# Computed density and lattice parameter a of crystals with the zinc-blende structure

This entry collects the density and lattice parameter a of 7 crystals with the zinc-blende structure. All values come from BEEF-vdW calculations run in VASP.

| crystal | density (g/cm³) | a (Å) |
|---|---|---|
| InAs | 5.21 | 6.2322 |
| CaTe | 3.05 | 7.1496 |
| MnN | 5.86 | 4.2759 |
| NiN | 5.85 | 4.3547 |
| GaAs | 4.98 | 5.7778 |
| BeTe | 4.93 | 5.6878 |
| CoN | 6.21 | 4.2722 |

Crystals with a larger lattice parameter a tend to have a lower density, though the trend is not strict. Compare InAs with BeTe. The former has the larger lattice parameter a, 6.2322 Å against 5.6878 Å, but its density is higher, 5.21 g/cm³ against 4.93 g/cm³. Averaged over the 3 crystals that contain nitrogen, the lattice parameter a is 4.3009 Å, against 6.2119 Å for the rest.